Densities of states near the Fermi level computed for crystals that contain copper

Calculations with PBE+D2 in Quantum ESPRESSO gave the densities of states near the Fermi level of the 7 crystals that contain copper listed here. The crystal structures had been relaxed beforehand with PBE. Mean atomic masses were taken from the composition given by each formula and were not part of the calculated results.

| crystal | structure | DOS within 0.2 eV of the Fermi level (states/eV per atom) | mean atomic mass (u) |
|---|---|---|---|
| CuRh | Pmma | 1.44 | 83.2 |
| AlCoCu | P3m1 | 0.88 | 49.8 |
| Fe2Co3Cu3 | P4mm | 0.83 | 59.9 |
| Al6Cu | C2/m | 0.38 | 32.2 |
| Al2CuAg | R3m | 0.28 | 56.3 |
| Al2NiCu | P4/mmm | 0.23 | 44.1 |
| InCuSe2 | R3m | 0.15 | 84.1 |

Of the crystals listed, CuRh had the highest density of states near the Fermi level, 1.44 states/eV per atom, and InCuSe2 had the lowest density of states near the Fermi level, 0.15 states/eV per atom. No clear relation between the mean atomic mass and the density of states near the Fermi level appeared in this table. For CuRh the mean atomic mass came to 83.2 u and for InCuSe2 to 84.1 u, almost the same, yet the density of states near the Fermi level was 1.44 states/eV per atom for CuRh and 0.15 states/eV per atom for InCuSe2.